**Calculated volume per atom and Poisson's ratio for crystals of space group P-43m**

We start from a table of 7 crystals of space group P-43m. The columns give the volume per atom and Poisson's ratio, which were obtained from SevenNet-l3i5 calculations run in SevenNet 0.13.0.

| crystal | volume per atom (Å³) | Poisson's ratio |
|---|---|---|
| Mn8Ru4Si3Ge | 12.345 | 0.409 |
| MnCoS | 13.031 | 0.431 |
| V4Fe4BiAs3 | 15.054 | 0.385 |
| ZnCd3O4 | 15.825 | 0.402 |
| V4Fe4Bi3As | 16.570 | 0.434 |
| Al5Ga3Au4 | 19.039 | 0.433 |
| Cd4TeSe3 | 31.398 | 0.358 |

There is no obvious tendency linking Poisson's ratio and volume per atom among these crystals.